### Calculated effective hole mass, band gap and refractive index of crystals that contain titanium

For each of 10 crystals that contain titanium, the table records the effective hole mass, band gap and refractive index as calculated with PBE in VASP.

| crystal | structure | hole mass (mₑ) | band gap (eV) | long-wavelength refractive index |
|---|---|---|---|---|
| TiO2 | Pbcn | 1.53 | 2.6 | 2.727 |
| TiO2 | I4_1/amd | 1.48 | 2.1 | 2.591 |
| ZrHfTi2O8 | Cmm2 | 2.55 | 2.3 | 2.491 |
| KLaTi2O6 | Amm2 | 1.35 | 2.1 | 2.470 |
| Zr3TiO8 | I-42m | 1.70 | 3.4 | 2.389 |
| HfTiO4 | Pnc2 | 1.51 | 3.1 | 2.387 |
| ZrTiGe2O6 | I4mm | 0.74 | 1.7 | 2.365 |
| CaTi2PbO6 | I4mm | 0.81 | 2.1 | 2.354 |
| TiSiN2O | Cm | 1.40 | 2.0 | 2.316 |
| ZrTiO4 | I4_1/amd | 3.21 | 3.4 | 2.279 |

Crystals with a larger effective hole mass tend to have a larger band gap as well, although the relation is not strict. The tendency does not hold for ZrHfTi2O8 and HfTiO4. With an effective hole mass of 2.55 mₑ, ZrHfTi2O8 exceeds HfTiO4 (1.51 mₑ), while its band gap of 2.3 eV is smaller than the 3.1 eV of HfTiO4. Averaged over the 4 crystals that contain zirconium, the effective hole mass is 2.05 mₑ. The remaining crystals average 1.35 mₑ.

Calculations with PBE usually underestimate band gaps relative to measured values.